**Crystals of space group F-43m compared by maximum zone-centre phonon frequency without LO shift, density and minimum optical phonon frequency**

Here are 13 crystals of space group F-43m, with their maximum zone-centre phonon frequency without LO shift, density and minimum optical phonon frequency as calculated with MACE-MPA-0 using MACE.

| crystal | max. phonon at Γ, no LO shift (cm⁻¹) | density (g/cm³) | min. optical phonon at Γ (cm⁻¹) |
|---|---|---|---|
| In2AuSb | 90.3 | 9.1 | 33.53 |
| Cu2AuSb | 109.7 | 10.8 | 57.28 |
| Ni2PdSn | 187.0 | 9.9 | 123.85 |
| GaFe2Pt | 194.7 | 11.5 | 144.37 |
| BaSrInBiSe6 | 195.6 | 5.3 | -75.99 |
| ZrHfMo4 | 211.8 | 10.0 | 104.14 |
| TaRuWMo | 214.0 | 14.7 | 125.25 |
| ZnCrFeCo | 235.5 | 7.7 | 119.44 |
| TaAlCuAg | 253.1 | 10.2 | 115.95 |
| MgTaZnRe | 304.9 | 12.0 | 130.20 |
| LiLu4AlS8 | 335.6 | 5.1 | 43.67 |
| BaSrZrPbO6 | 737.6 | 6.6 | -160.72 |
| K2CaZrO4 | 857.4 | 2.1 | -143.19 |

As a rule, density and minimum optical phonon frequency rise together in this table. Not every pair fits. With a density of 10.8 g/cm³, Cu2AuSb is ahead of Ni2PdSn at 9.9 g/cm³, but its minimum optical phonon frequency of 57.28 cm⁻¹ is lower than the 123.85 cm⁻¹ of Ni2PdSn. In the table below, a negative phonon frequency is the usual shorthand for an imaginary one, and an imaginary frequency means the structure is not stable in this form.